**The Debye temperature, bulk modulus and volume per atom of crystals that contain copper**

Below you will find 14 crystals that contain copper, each with its Debye temperature, bulk modulus and volume per atom. These numbers were calculated, not measured: the method is SevenNet-l3i5, and the program is SevenNet 0.13.0.

| crystal | structure | elastic Debye temperature (K) | bulk modulus (GPa) | volume per atom (Å³) |
|---|---|---|---|---|
| ZrCdCu2Se4 | I-42m | 166.0 | 53.55 | 25.37 |
| ZnCu2GeTe2Se2 | P1 | 211.6 | 55.07 | 25.11 |
| NaCuO2 | C2/m | 380.2 | 64.05 | 12.08 |
| Cu5AuSn6 | C2/m | 179.3 | 73.40 | 20.05 |
| LiZnCu2 | P4/mmm | 309.4 | 86.21 | 12.76 |
| Cu5PdSn2 | Pmm2 | 205.0 | 114.27 | 14.78 |
| ZnCuO2 | P-4m2 | 269.4 | 126.56 | 12.11 |
| CuO | P4_2/mmc | 293.6 | 139.66 | 11.13 |
| AlGa3Cu4O8 | C2/m | 475.6 | 157.32 | 11.06 |
| CoCu2Pt | R3m | 324.8 | 177.77 | 12.73 |
| CoCu7 | P-6m2 | 357.0 | 185.03 | 11.76 |
| AlCu2Ir | Cmmm | 331.5 | 185.19 | 13.40 |
| Ti2CoCu2Pt2Ru | Pmmm | 299.1 | 195.65 | 13.81 |
| CuIr | P4/mmm | 198.3 | 217.50 | 13.58 |

Of all the crystals in the table, ZrCdCu2Se4 has the largest volume per atom, 25.37 Å³, and AlGa3Cu4O8 has the smallest, 11.06 Å³. The Debye temperature and the volume per atom tend to move in opposite directions: where the Debye temperature is higher, the volume per atom is mostly smaller.

Here is one case that does not fit: the Debye temperature is 331.5 K for AlCu2Ir and 293.6 K for CuO, while the volume per atom is 13.40 Å³ for AlCu2Ir and 11.13 Å³ for CuO, so AlCu2Ir has the larger volume per atom of the two. Likewise, ZnCu2GeTe2Se2 has a higher Debye temperature than CuIr (211.6 K and 198.3 K), and still its volume per atom (25.11 Å³) is larger than that of CuIr (13.58 Å³).

One caution: these calculations can't show whether every crystal here can be made. Some are only known on paper.